This file holds effective electron mass, elastic constant C12 and formation energy for 15 crystals that contain calcium. The values come from PBEsol calculations run in VASP 6.6.1.

| crystal | structure | electron mass (mₑ) | C12 (GPa) | formation energy (eV/atom) |
|---|---|---|---|---|
| CaTa2O6 | P-31m | 1.3 | 137 | -3.07 |
| Ca2HfGeO6 | Fm-3m | 0.4 | 105 | -2.89 |
| Ca2MgO3 | P-3m1 | 0.7 | 80 | -2.92 |
| BaCaZr2O6 | Fm-3m | 0.5 | 79 | -3.31 |
| CaHfS3 | P3m1 | 0.8 | 77 | -1.62 |
| CaTaNO2 | P4mm | 0.5 | 77 | -2.42 |
| CaC2 | I4/mmm | 0.4 | 32 | 0.07 |
| CaZnTeSe | P3m1 | 0.1 | 31 | -1.01 |
| Rb2CaZnF6 | P4/mmm | 0.5 | 30 | -3.00 |
| Na3CaBiSe4 | P-43m | 0.6 | 27 | -0.81 |
| CaPbTe2 | R-3m | 0.2 | 21 | -0.99 |
| Ca3PN | Pm-3m | 0.3 | 21 | -1.10 |
| Ca2PI | P3m1 | 0.7 | 20 | -1.44 |
| Rb2Ca2SbAs | P4mm | 0.2 | 5 | -0.82 |
| NaCaSb | P4/nmm | 0.4 | 3 | -0.67 |

The elastic constant C12 is highest for CaTa2O6 and lowest for NaCaSb. The values are 137 GPa and 3 GPa. Sorting by formation energy roughly reverses the order by elastic constant C12. Crystals with a higher formation energy mostly have a lower elastic constant C12. One exception is CaC2. It has a higher formation energy than Ca2PI (0.07 eV/atom against -1.44 eV/atom), but its elastic constant C12 is higher (32 GPa against 20 GPa). CaHfS3 and Rb2CaZnF6 also break the trend. Formation energy: -1.62 eV/atom for CaHfS3, -3.00 eV/atom for Rb2CaZnF6. Elastic constant C12: 77 GPa for CaHfS3, 30 GPa for Rb2CaZnF6. So CaHfS3 has the higher formation energy but the higher elastic constant C12. Mean elastic constant C12: 96 GPa for the 5 crystals that contain oxygen, 27 GPa for the others.